Computed band gaps for crystals of space group Pmm2

The table below lists the band gaps of 9 crystals of space group Pmm2, calculated with GLLB-SC in GPAW 26.7.0. All structures had first been relaxed with a separate method, PBE+D3(BJ). Mean atomic masses were taken from the formulas, not from the calculations.

```
crystal     mean atomic mass (u)  band gap (eV)
SrPbAsI                      124          1.000
W3MoTe4Se4                   123          1.112
WMo3S8                        61          1.216
ZrTiI2N2                      70          1.229
W3MoSe8                      107          1.277
Ti2BrN2F                      37          1.686
ZrHfGe2O8                     45          2.657
MgCdI2Br2                     92          3.958
HfTiGe2O8                     42          4.078
```

Compare the mean atomic mass and band gap columns: a higher mean atomic mass tends to go with a smaller band gap. An exception is W3MoSe8: its mean atomic mass is higher than that of WMo3S8 (107 u against 61 u), yet its band gap is larger (1.277 eV against 1.216 eV). MgCdI2Br2 and Ti2BrN2F also break the trend. Of the two, MgCdI2Br2 has the higher mean atomic mass, 92 u compared with 37 u, yet its band gap, 3.958 eV, is larger than that of Ti2BrN2F, 1.686 eV. HfTiGe2O8 has the largest band gap, 4.078 eV, and SrPbAsI the smallest, 1.000 eV. Mean band gap: 1.202 eV for the 3 crystals that contain molybdenum, 2.435 eV for all others.